# Tabulated formation energy and volume per atom for crystals that contain germanium

The following table gives the calculated formation energy and volume per atom of 9 crystals that contain germanium. The calculations were carried out with PBE in VASP. No calculation enters the mean atomic mass, which is fixed by the formula of each crystal. The calculations do not establish that every one of these crystals can be made, and a number of them exist only on paper.

| crystal | formation energy (eV/atom) | mean atomic mass (u) | volume per atom (Å³) |
|---|---|---|---|
| Zn2SiGeN4 (Pc) | -0.478 | 35.94 | 11.14 |
| Ge2SnN4 (P2_1/m) | 0.116 | 45.71 | 14.12 |
| SiGe9 (I-4m2) | 0.015 | 68.18 | 23.73 |
| Nd2Ni3SiGe4 (Ibam) | -0.678 | 78.32 | 17.07 |
| Er6Fe16Ge7 (Fm-3m) | -0.285 | 82.95 | 14.78 |
| TmCo3Ge (P4/nmm) | -0.264 | 83.67 | 15.01 |
| TbCo2Ge (Pnma) | -0.373 | 87.36 | 15.88 |
| Er3Ni2GeP (Pbcm) | -0.884 | 103.25 | 18.28 |
| Ge2Sb2Te5 (P1) | -0.076 | 114.09 | 32.12 |

The mean atomic mass tends to be higher where the volume per atom is larger. Comparison of SiGe9 with TmCo3Ge shows a departure from this pattern. The volume per atom of SiGe9 is larger (23.73 Å³ compared with 15.01 Å³), whereas its mean atomic mass is lower (68.18 u compared with 83.67 u). At one end of the range lies Ge2Sb2Te5, with a volume per atom of 32.12 Å³, and at the other end lies Zn2SiGeN4, with a volume per atom of 11.14 Å³.